# Calculated Poisson's ratio and band gap for crystals that contain arsenic

The table below lists the Poisson's ratio and band gap of 8 crystals that contain arsenic, calculated with PBEsol in GPAW 26.7.0.

| crystal | structure | Poisson's ratio | band gap (eV) |
|---|---|---|---|
| GaIn3As4 | Pmm2 | 0.29 | 0.0 |
| RbMg4As2P | P4/mmm | 0.25 | 1.2 |
| OsAs2 | Pnnm | 0.22 | 0.7 |
| AlGa2Sb2As | P3m1 | 0.27 | 0.0 |
| In3As2P | I-4m2 | 0.30 | 0.0 |
| TlAs | zinc blende | 0.31 | 0.0 |
| Al3InSb2As2 | Amm2 | 0.28 | 0.3 |
| Al4SbAs3 | I-42m | 0.27 | 1.0 |

The Poisson's ratio and the band gap broadly move in opposite directions. A crystal with a higher Poisson's ratio will usually have a smaller band gap, though not always. Al3InSb2As2 and AlGa2Sb2As go against this tendency. The Poisson's ratio is higher for Al3InSb2As2 (0.28) than for AlGa2Sb2As (0.27), whereas the band gap of Al3InSb2As2, 0.3 eV, is larger than that of AlGa2Sb2As, 0.0 eV. The mean band gap is 0.1 eV among the 3 crystals that contain indium and 0.6 eV among the remainder. Bear in mind that these calculations say nothing about whether every crystal here can be synthesised. Some are known only as computed structures.